In the following table, 18 films with (100) faces are compared by their work function and density of states near the Fermi level, as calculated with rev-vdW-DF2 in CP2K 2026.2. Structural relaxation preceded the calculations and was carried out with PBE.

| crystal | crystal structure | film | work function (eV) | DOS within 0.2 eV of the Fermi level (states/eV per atom) |
|---|---|---|---|---|
| Ti2SiGe3(100) | C2 | 8.7 Å | 4.47 | 0.56 |
| NbWSi4(100) | C2/m | 12.1 Å | 4.41 | 0.50 |
| LaIrGe3(100) | I4mm | 4.5 Å | 4.24 | 0.66 |
| TiSi(100) | Pnma | 9.8 Å | 3.10 | 0.57 |
| LaRuSi3(100) | I4mm | 8.5 Å | 4.21 | 0.44 |
| TiTaMo2Si4(100) | – | 8 Å, Ta at the surface | 4.73 | 0.60 |
| TiNbP2(100) | Imm2 | 8.3 Å | 4.71 | 0.91 |
| TiMoSi2(100) | – | 8 Å, Ti at the surface | 4.53 | 0.73 |
| YPt2Si2(100) | P4/nmm | 6.3 Å | 4.61 | 0.71 |
| CaYAgGe(100) | C2/m | 5.5 Å | 3.01 | 0.64 |
| WMoN2(100) | Imm2 | 4.3 Å | 4.46 | 0.68 |
| AlIn6(100) | C2/m | 11.7 Å | 4.06 | 0.50 |
| YScPb(100) | I4/mmm | 4.5 Å | 3.41 | 1.70 |
| HfTiN2(100) | P4/nmm | 6.3 Å | 3.74 | 0.55 |
| LiSc2Ga2(100) | P4/mbm | 6.9 Å | 3.57 | 1.21 |
| Zr2Au(100) | I4/mmm | 9.9 Å | 3.68 | 1.00 |
| TiGaSb(100) | Fdd2 | 5.3 Å | 4.50 | 0.81 |
| TaNbN2(100) | Imm2 | 7.4 Å | 4.47 | 0.52 |

For the crystals listed, the work function varies without any clear dependence on the density of states near the Fermi level. Values of the work function extend from 4.73 eV in the case of TiTaMo2Si4(100) to 3.01 eV in the case of CaYAgGe(100). The 3 crystals that contain molybdenum have a mean work function of 4.57 eV, compared with 4.01 eV for the rest.